# Calculated band gap, electron affinity and ionisation energy of films that contain arsenic

This table contains the band gap, electron affinity and ionisation energy of 11 films that contain arsenic. All values were obtained from calculations with PBE+D3 in CP2K. Prior to these calculations, the crystal structures were relaxed with PBE.

```
crystal              crystal structure                    film  band gap (eV)  electron affinity (eV)  ionisation energy (eV)
CaZn2As2(11-20)                  P-3m1                   8.4 Å            0.9                     3.3                    4.23
GaAs(10-10)                   wurtzite                  10.6 Å            0.8                     4.1                    4.93
AlAs(110)                  zinc blende                  10.1 Å            0.8                     4.6                    5.39
Al5Ga5In5As9P6(010)                  –  10 Å, P at the surface            0.8                     4.3                    5.13
Ga2In2AsP3(11-20)                  R3m                  10.2 Å            1.0                     4.1                    5.14
Ga5SbAs2P2(11-20)                  R3m                   6.1 Å            0.4                     4.7                    5.07
GaIn4As3P2(100)                   Imm2                   6.4 Å            0.5                     4.5                    5.00
ZnAs(001)                         Pbca                   3.8 Å            1.1                     3.6                    4.71
Al4AsP3(11-20)                     R3m                   5.9 Å            0.3                     5.3                    5.62
LiGaAsI(11-20)                     R3m                   8.3 Å            1.4                     3.7                    5.09
Ga2AsP(11-20)                      R3m                   8.0 Å            1.2                     4.0                    5.20
```

On the whole, the band gap is smaller where the electron affinity is larger. The tendency does not hold for Ga2AsP(11-20) and CaZn2As2(11-20). The electron affinity is 4.0 eV for Ga2AsP(11-20) and 3.3 eV for CaZn2As2(11-20), but the band gap of Ga2AsP(11-20), 1.2 eV, is larger than the 0.9 eV of CaZn2As2(11-20).